**Defect formation energy and outward shift of the neighbours in a set of lead vacancies**

We calculated the defect formation energy and outward shift of the neighbours of 13 lead vacancies with PBEsol, using VASP. The results are summarized in the table.

| crystal | crystal structure | defect | defect formation energy (eV) | mean outward shift of neighbours (Å) |
|---|---|---|---|---|
| TiNbPb2O6 | P4/mmm | Pb vacancy, cell of 29 atoms | -0.7 | 0.05 |
| Pb5Sb | R32 | Pb vacancy (next to 10 Pb and 2 Sb), cell of 23 atoms | 0.5 | -0.03 |
| SiGe2Pb3 | P3m1 | Pb vacancy (next to 4 Ge), cell of 23 atoms | 0.6 | -0.89 |
| Na2CdPb | F-43m | Pb vacancy, cell of 31 atoms | 1.1 | -0.23 |
| SnPb3Te4 | Pm-3m | Pb vacancy, cell of 31 atoms | 1.9 | -0.02 |
| GePb | zinc blende | Pb vacancy, cell of 31 atoms | 2.1 | -0.90 |
| Y2Pd2Pb | P4/mbm | Pb vacancy, cell of 29 atoms | 2.4 | 0.00 |
| Ta6SnPb | Pm-3 | Pb vacancy, cell of 31 atoms | 3.2 | -0.12 |
| Li2GePbS4 | I-42m | Pb vacancy, cell of 31 atoms | 3.5 | 0.09 |
| Ti2SnPb3O9 | Pm | Pb vacancy (site 2 of 3), cell of 29 atoms | 4.0 | 0.21 |
| MgPbO2 | P4/nmm | Pb vacancy, cell of 31 atoms | 4.2 | 0.24 |
| TiSnPb2O6 | I4mm | Pb vacancy, cell of 29 atoms | 4.7 | 0.08 |
| Ag5Pb2O6 | P-31m | Pb vacancy, cell of 25 atoms | 5.4 | 0.29 |

On the whole, the defect formation energy and the outward shift of the neighbours rise together: a higher defect formation energy mostly goes with a larger outward shift of the neighbours. Compare the Pb vacancy in GePb with the Pb vacancy in TiNbPb2O6: the defect formation energy is 2.1 eV for the Pb vacancy in GePb and -0.7 eV for the Pb vacancy in TiNbPb2O6, so the Pb vacancy in GePb has the higher defect formation energy. Its outward shift of the neighbours, however, is smaller, -0.90 Å against 0.05 Å. The outward shift of the neighbours is largest for the Pb vacancy in Ag5Pb2O6 and smallest for the Pb vacancy in GePb, with values of 0.29 Å and -0.90 Å. Of the crystals listed, 3 contain germanium. Their mean outward shift of the neighbours is -0.57 Å, compared with 0.05 Å for the others.

The defects here carry no charge, and the energies assume exchange of atoms with the pure elements.